For 8 crystals of space group Pmn2_1 that contain oxygen, the formation energy and band gap were calculated with PBEsol in Quantum ESPRESSO. The results follow. The mean atomic mass is not a computed result. It follows from the chemical formula.

| crystal | formation energy (eV/atom) | band gap (eV) | mean atomic mass (u) |
|---|---|---|---|
| VSO | -1.543 | 0.000 | 33.00 |
| NbBiO4 | -1.994 | 2.133 | 60.98 |
| TaAsO4 | -2.041 | 2.100 | 53.31 |
| TaSbO4 | -2.095 | 2.081 | 61.12 |
| Li2MnAlO4 | -2.208 | 0.000 | 19.97 |
| NbWO4 | -2.262 | 0.000 | 56.79 |
| ZrWO5 | -2.640 | 1.063 | 50.72 |
| TiVO4 | -2.724 | 0.000 | 27.13 |

Where the mean atomic mass is higher, the band gap is mostly larger too. NbWO4 and ZrWO5 depart from this. NbWO4 has the higher mean atomic mass (56.79 u against 50.72 u), yet its band gap is smaller (0.000 eV against 1.063 eV).